# Table of bulk modulus, Young's modulus, density and minimum optical phonon frequency, crystals of space group C2

For 12 crystals of space group C2, the bulk modulus, Young's modulus, density and minimum optical phonon frequency were calculated with PET-OMat-S using UPET. The results are collected in the following table.

```json
[
  {"crystal": "TaNb2CN2", "bulk modulus (GPa)": 307.32, "Young's modulus (GPa)": 486.80, "density (g/cm³)": 10.016, "min. optical phonon at Γ (cm⁻¹)": 219.28},
  {"crystal": "Ta2NbSi3Ge3", "bulk modulus (GPa)": 165.32, "Young's modulus (GPa)": 269.78, "density (g/cm³)": 8.966, "min. optical phonon at Γ (cm⁻¹)": 99.27},
  {"crystal": "TiMoSi3Ge", "bulk modulus (GPa)": 164.27, "Young's modulus (GPa)": 282.78, "density (g/cm³)": 5.826, "min. optical phonon at Γ (cm⁻¹)": 151.24},
  {"crystal": "TiTaSi3Ge", "bulk modulus (GPa)": 152.43, "Young's modulus (GPa)": 261.38, "density (g/cm³)": 7.167, "min. optical phonon at Γ (cm⁻¹)": 135.18},
  {"crystal": "Ti3NbSi4Ge4", "bulk modulus (GPa)": 132.80, "Young's modulus (GPa)": 230.54, "density (g/cm³)": 5.791, "min. optical phonon at Γ (cm⁻¹)": 98.04},
  {"crystal": "TaCrP8", "bulk modulus (GPa)": 114.91, "Young's modulus (GPa)": 166.24, "density (g/cm³)": 4.968, "min. optical phonon at Γ (cm⁻¹)": 122.53},
  {"crystal": "NbCrP8", "bulk modulus (GPa)": 112.56, "Young's modulus (GPa)": 176.41, "density (g/cm³)": 4.028, "min. optical phonon at Γ (cm⁻¹)": 125.35},
  {"crystal": "VCrP8", "bulk modulus (GPa)": 110.68, "Young's modulus (GPa)": 183.33, "density (g/cm³)": 3.790, "min. optical phonon at Γ (cm⁻¹)": 143.76},
  {"crystal": "In3Au7", "bulk modulus (GPa)": 84.69, "Young's modulus (GPa)": 33.49, "density (g/cm³)": 14.729, "min. optical phonon at Γ (cm⁻¹)": 12.90},
  {"crystal": "AlGa2In3P6", "bulk modulus (GPa)": 68.30, "Young's modulus (GPa)": 94.99, "density (g/cm³)": 4.101, "min. optical phonon at Γ (cm⁻¹)": 73.08},
  {"crystal": "Ga4FeAgSe8", "bulk modulus (GPa)": 33.50, "Young's modulus (GPa)": 46.83, "density (g/cm³)": 5.032, "min. optical phonon at Γ (cm⁻¹)": 41.68},
  {"crystal": "K2Hg3Ge2Te8", "bulk modulus (GPa)": 11.79, "Young's modulus (GPa)": 12.46, "density (g/cm³)": 5.253, "min. optical phonon at Γ (cm⁻¹)": 17.36}
]
```

In most cases, a crystal with a higher Young's modulus also has a higher minimum optical phonon frequency. Comparing Ta2NbSi3Ge3 with VCrP8 gives a counterexample. The Young's modulus is higher for Ta2NbSi3Ge3 (269.78 GPa against 183.33 GPa), while the minimum optical phonon frequency is lower (99.27 cm⁻¹ against 143.76 cm⁻¹). Averaged over the 4 crystals that contain tantalum, the minimum optical phonon frequency is 144.06 cm⁻¹. For the others the average is 82.93 cm⁻¹.